The table below lists the volume per atom and band gap of 13 crystals of space group R-3 that contain antimony. I calculated all values with PBE in SIESTA.

| crystal | volume per atom (Å³) | band gap (eV) |
|---|---|---|
| PdPt3Sb8 | 23.8 | 0.0 |
| CsSbF6 | 19.0 | 4.3 |
| Mo6SbS8 | 18.6 | 0.0 |
| RbSbF6 | 17.3 | 4.2 |
| Ba2LaSbO6 | 16.8 | 3.3 |
| KSbO3 | 16.5 | 2.3 |
| Ba2TaSbO6 | 15.9 | 2.0 |
| LiSbF6 | 15.4 | 4.0 |
| LaCd2SbO6 | 14.8 | 1.7 |
| LaZn2SbO6 | 14.1 | 2.5 |
| LaMg2SbO6 | 13.6 | 2.8 |
| Li2NbSbO6 | 11.0 | 2.3 |
| Li2TaSbO6 | 10.9 | 2.5 |

I find no clear connection between band gap and volume per atom among these crystals.